Using VASP 6.6.1 with r2SCAN, the change in volume per atom and distance to the site's neighbours were calculated for 14 point defects in crystals that contain silicon, and the results are collected in the table below.

```
crystal     crystal structure                      defect  change in volume (%)  mean distance to neighbours (Å)
Pd4Pt2Si3                Amm2                    16.7% Sb                  5.06                             2.65
CaSi2                    R-3m  Sn-doped, cell of 24 atoms                  3.09                             2.56
Si5SnC6                    R3   P-doped, cell of 48 atoms                  2.44                             2.20
CoNi2PdSi4                 Pm                    12.5% Pt                  1.79                             2.42
PdPtSi2                P2_1/m                    12.5% Ge                  1.18                             2.66
CoNi3Si2               Pmc2_1  Ge-doped, cell of 24 atoms                  1.10                             2.43
PtSi                     Pnma                      25% Al                  0.35                             2.62
Si5Ge2                   R-3m                      25% Ga                  0.26                             2.43
Hf2Si3C5                 P3m1  Zr-doped, cell of 40 atoms                  0.20                             2.12
Si3Ge5                   Pmm2  Ga-doped, cell of 32 atoms                 -0.02                             2.43
Si5Ge                      Cm   P-doped, cell of 36 atoms                 -0.44                             2.35
Si4SnC5                 I-4m2   N-doped, cell of 50 atoms                 -0.50                             1.93
NbSiC2                   P3m1   W-doped, cell of 32 atoms                 -0.73                             2.02
Si3Ge5Sn2                  C2                       20% C                -11.96                             2.09
```

PdPtSi2 with 12.5% Ge has the largest distance to the site's neighbours in the table (2.66 Å), while the smallest distance to the site's neighbours belongs to N-doped Si4SnC5 (1.93 Å). Crystals with a larger distance to the site's neighbours mostly have a larger change in volume per atom as well, although this is a tendency and not a strict rule. An exception is PtSi with 25% Al: its distance to the site's neighbours is larger than that of P-doped Si5SnC6 (2.62 Å against 2.20 Å), yet its change in volume per atom is smaller (0.35 % against 2.44 %). The mean distance to the site's neighbours is 2.07 Å for the 4 crystals that contain carbon and 2.46 Å for the others.